### Calculated formation energy, effective hole mass and minimum direct gap of crystals that contain selenium

With the unnamed code, the formation energy, effective hole mass and minimum direct gap were computed at the rVV10 level for 14 crystals that contain selenium, which are collected in the following table.

```
crystal        structure  formation energy (eV/atom)  hole mass (mₑ)  minimum direct gap (eV)
H2Se6C7              P-1                       0.461             1.2                     0.87
H8Se3C16      P2_12_12_1                       0.070             3.5                     2.58
GeSb2Te3Se           R3m                      -0.132             0.2                     0.45
Ge6Sn2Te3Se5          Pm                      -0.234             0.3                     0.59
GeBiSbSe4            R3m                      -0.287             0.5                     0.42
Ge4Sn4TeSe7           Pm                      -0.331             0.5                     0.71
Ge2SeS            Pmc2_1                      -0.342             0.6                     1.26
MoTeSe              Pnma                      -0.372             1.3                     0.94
PtSn2Se3S3            Cm                      -0.405             0.4                     0.93
ZnPbSe2             P3m1                      -0.456             0.4                     1.16
TiSn3Se3S5          P3m1                      -0.611             0.2                     0.37
Pb2SeS            P4/nmm                      -0.630             0.1                     0.36
W2SeS3              P3m1                      -0.783             0.7                     1.27
Sc4Te5Se              Cm                      -1.096             0.5                     0.41
```

For most crystals in the table, a larger effective hole mass is accompanied by a larger minimum direct gap. Against this tendency, the minimum direct gap of H2Se6C7 (0.87 eV) is smaller than that of ZnPbSe2 (1.16 eV), even though the effective hole mass of H2Se6C7 (1.2 mₑ) is larger than that of ZnPbSe2 (0.4 mₑ).

An additional exception is observed when Sc4Te5Se is compared with Ge6Sn2Te3Se5. The effective hole mass of Sc4Te5Se is larger (0.5 mₑ against 0.3 mₑ), whereas its minimum direct gap (0.41 eV) is smaller than that of Ge6Sn2Te3Se5 (0.59 eV). The effective hole mass ranges from 0.1 mₑ for Pb2SeS to 3.5 mₑ for H8Se3C16.